## Ionisation energy, electron affinity and band gap of films that contain selenium

Here we have 12 films that contain selenium, and for each one the table lists the ionisation energy, electron affinity and band gap, which we calculated with r2SCAN in VASP. Before these calculations, the crystal structures had already been relaxed with PBE.

| crystal | crystal structure | film | ionisation energy (eV) | electron affinity (eV) | band gap (eV) |
|---|---|---|---|---|---|
| NaLaSeO(11-20) | R3m | 6.0 Å | 4.41 | 2.17 | 2.24 |
| BaSeS(010) | Cc | 9.8 Å | 4.54 | 3.00 | 1.54 |
| Pb6SeS5(010) | C2/m | 12.8 Å | 4.76 | 3.35 | 1.41 |
| Sn4PbSe5(100) | I4/mmm | 4.3 Å | 4.99 | 3.52 | 1.47 |
| SnPbSe2(100) | P4/nmm | 8.7 Å | 4.61 | 3.60 | 1.01 |
| Zn4SeS3(10-10) | – | 13 Å, Se at the surface | 5.82 | 3.62 | 2.19 |
| Pb3TeSe2(010) | C2/m | 13.4 Å | 4.91 | 3.93 | 0.98 |
| Al2SeS(100) | Pmn2_1 | 9.4 Å | 5.38 | 4.08 | 1.31 |
| ZnCd2SeS2(11-20) | P3m1 | 8.3 Å | 6.21 | 4.10 | 2.10 |
| BiSbSe3(100) | Pnma | 5.8 Å | 5.60 | 4.43 | 1.17 |
| LiCrSeS(11-20) | R3m | 7.2 Å | 5.07 | 4.69 | 0.38 |
| Ti3Se2O4(001) | – | 7 Å, Se at the surface | 6.43 | 5.61 | 0.82 |

A crystal with a larger electron affinity here usually has a smaller band gap, though it isn't a strict rule. Not every crystal fits, though. ZnCd2SeS2(11-20) has an electron affinity of 4.10 eV against 3.60 eV for SnPbSe2(100), but its band gap, at 2.10 eV, is larger than the 1.01 eV of SnPbSe2(100).

If you look at Al2SeS(100) and ZnCd2SeS2(11-20), the electron affinity is close, 4.08 eV versus 4.10 eV, but the band gap is 1.31 eV versus 2.10 eV, which is a clear difference. The band gap spans from 0.38 eV for LiCrSeS(11-20) up to 2.24 eV for NaLaSeO(11-20).